For 7 films with (11-20) faces, the surface energy, band gap and mean nearest-neighbour distance were calculated with PBEsol in VASP. The results follow.

| crystal | crystal structure | film | surface energy (J/m²) | band gap (eV) | mean nearest-neighbour distance (Å) |
|---|---|---|---|---|---|
| VCoNiSi3(11-20) | R3m | 3.8 Å | 2.2 | 0.00 | 2.2477 |
| CaAl2Si2(11-20) | P-3m1 | 6.2 Å | 1.1 | 0.00 | 2.5772 |
| Li(11-20) | R-3m | 4.6 Å | 0.5 | 0.00 | 2.9678 |
| CoAg2Sn2(11-20) | P-6m2 | 8.8 Å | 1.0 | 0.00 | 2.6186 |
| AlCu(11-20) | R-3m | 9.6 Å | 1.3 | 0.00 | 2.5347 |
| BN(11-20) | wurtzite | 3.8 Å | 2.8 | 2.10 | 1.4581 |
| Ta2CN(11-20) | P3m1 | 6.5 Å | 1.8 | 0.00 | 1.9957 |

The surface energy and the mean nearest-neighbour distance broadly move in opposite directions across the table. VCoNiSi3(11-20) and Ta2CN(11-20) depart from this. VCoNiSi3(11-20) has the higher surface energy (2.2 J/m² against 1.8 J/m²), yet its mean nearest-neighbour distance is larger (2.2477 Å against 1.9957 Å). Of all entries, Li(11-20) has the largest mean nearest-neighbour distance, at 2.9678 Å. BN(11-20) has the smallest, at 1.4581 Å.